Listed are 7 films with (100) faces together with their work function, density of states near the Fermi level, surface energy and mean nearest-neighbour distance. The numbers come from calculations with r2SCAN, run in the unnamed plane-wave code.

| crystal | crystal structure | film | work function (eV) | DOS within 0.2 eV of the Fermi level (states/eV per atom) | surface energy (J/m²) | mean nearest-neighbour distance (Å) |
|---|---|---|---|---|---|---|
| LuC2(100) | I4/mmm | 5.3 Å | 3.3 | 0.292 | 1.450 | 1.6623 |
| VO2(100) | Pnma | 18.5 Å | 6.0 | 0.293 | 0.499 | 1.8290 |
| Ca2CuO3(100) | Immm | 6.5 Å | 2.8 | 0.248 | 1.494 | 1.9940 |
| Ti2N(100) | rutile | 9.9 Å | 3.4 | 0.903 | 3.010 | 2.0455 |
| NbAl3(100) | I4/mmm | 7.7 Å | 4.3 | 0.534 | 2.191 | 2.6872 |
| Ta8Pt(100) | I4/mmm | 9.6 Å | 3.9 | 1.040 | 3.340 | 2.7692 |
| Zr2Sb(100) | I4/mmm | 8.2 Å | 3.7 | 1.044 | 1.565 | 2.9372 |

At 2.9372 Å, Zr2Sb(100) tops the table in mean nearest-neighbour distance, while LuC2(100) sits at the bottom with 1.6623 Å. There is a general tendency for a larger mean nearest-neighbour distance to go with a higher density of states near the Fermi level. Do not expect it to hold for every pair. The trend does not hold for Ca2CuO3(100) compared with LuC2(100). Although Ca2CuO3(100) has the larger mean nearest-neighbour distance, 1.9940 Å against 1.6623 Å, its density of states near the Fermi level of 0.248 states/eV per atom is lower than the 0.292 states/eV per atom of LuC2(100).